## Volume per atom and density across a set of crystals that contain tin

Using SIESTA 5.4.2 with LDA, the volume per atom and density were calculated for 14 crystals that contain tin, and the results are gathered in the table. Only the mean atomic mass is not computed here. It is fixed by the formula of each crystal.

```
crystal      structure  volume per atom (Å³)  density (g/cm³)  mean atomic mass (u)
Sc2SnTe4          R-3m                 28.91            5.899                102.72
SnPbSbCl          Amm2                 28.77            6.971                120.78
Sn2TeSe           R-3m                 28.42            6.485                111.00
SnPb         CsCl type                 27.81            9.732                162.95
Ge7Sn               Cm                 24.09            5.403                 78.39
Ge2Sn2Se3S          Pm                 23.34            5.795                 81.46
Ge3Sn2Pb4C3       P3m1                 22.65            8.065                110.01
Si5Sn             Imm2                 21.95            3.267                 43.19
SiSn             I-4m2                 21.03            5.795                 73.40
IrSn2         fluorite                 20.94           11.357                143.21
Ge2Sn2SeS7        P3m1                 20.56            4.617                 57.17
KTiSn2O6          Amm2                 18.73            3.727                 42.04
SnPbO3            Amm2                 13.70            9.066                 74.78
Ti2SnPb3O9        Cmmm                 12.38            8.764                 65.34
```

Among these crystals, IrSn2 has the highest density at 11.357 g/cm³, while Si5Sn has the lowest at 3.267 g/cm³. Looking down the table, the crystals with a higher mean atomic mass mostly show a higher density as well. Sc2SnTe4 does not fit this tendency: its mean atomic mass is higher than that of Ti2SnPb3O9 (102.72 u against 65.34 u), yet its density is lower (5.899 g/cm³ against 8.764 g/cm³). A volume per atom of 28.91 Å³ for Sc2SnTe4, against 12.38 Å³ for Ti2SnPb3O9, is why Sc2SnTe4 ends up less dense even though its atoms are heavier. Density is mean atomic mass divided by volume per atom, and here the volume difference outweighs the mass difference. SiSn and SnPbO3 have nearly the same mean atomic mass (73.40 u and 74.78 u), yet their density values differ clearly, at 5.795 g/cm³ and 9.066 g/cm³.